## Calculated maximum gap near the Fermi level and distance to the site's neighbours of bromine-doped crystals

The table lists the maximum gap near the Fermi level and distance to the site's neighbours of 19 bromine-doped crystals, calculated with HSE06 in the unnamed code.

```
crystal,crystal structure,defect,max. gap near the Fermi level (eV),mean distance to neighbours (Å)
LiH3C3N3ClO3,R3m,"Br-doped, cell of 56 atoms",5.99,2.190
Ag2HgSiSe2S2,C2,"Br-doped, cell of 32 atoms",0.94,2.296
SiO2,I-42d,"Br-doped, cell of 24 atoms",3.75,2.406
AlN,wurtzite,"Br-doped, cell of 72 atoms",4.98,2.449
BaTiO3,R3m,"Br-doped, cell of 35 atoms",3.59,2.488
GeS2,I-42d,"Br-doped, cell of 48 atoms",2.04,2.497
HfO2,P2_1/c,"Br-doped, cell of 24 atoms",3.71,2.554
Ba5Ta4O15,P-3m1,"Br-doped, cell of 24 atoms",3.97,2.573
HfNb3O6,R-3,"Br-doped, cell of 40 atoms",0.93,2.639
CdCu2GeS4,Pmn2_1,"Br-doped, cell of 32 atoms",0.69,2.658
ZnS,P6_3mc,"Br-doped, cell of 32 atoms",3.04,2.681
GeO2,P4_12_12,"Br-doped, cell of 24 atoms",2.14,2.703
ZnAg2SnS4,I-42m,"Br-doped, cell of 32 atoms",0.50,2.805
CdGeP2,I-42d,"Br-doped, cell of 32 atoms",0.93,2.815
BaScCuSe3,Cmcm,"Br-doped, cell of 36 atoms",1.55,2.823
CuInS2,P-4m2,"Br-doped, cell of 32 atoms",1.01,2.825
ZnCd5Se2S4,Cm,"Br-doped, cell of 24 atoms",1.73,2.858
AlCdBiTe,R3m,"Br-doped, cell of 28 atoms",0.41,2.958
CdSe,rock salt,"Br-doped, cell of 32 atoms",0.31,2.970
```

The distance to the site's neighbours ranges from 2.190 Å for Br-doped LiH3C3N3ClO3 to 2.970 Å for Br-doped CdSe. Most crystals with a larger distance to the site's neighbours show a smaller maximum gap near the Fermi level. Br-doped Ba5Ta4O15 and Br-doped Ag2HgSiSe2S2 are one exception to this tendency: Br-doped Ba5Ta4O15 has the larger distance to the site's neighbours (2.573 Å against 2.296 Å), yet its maximum gap near the Fermi level is larger (3.97 eV against 0.94 eV).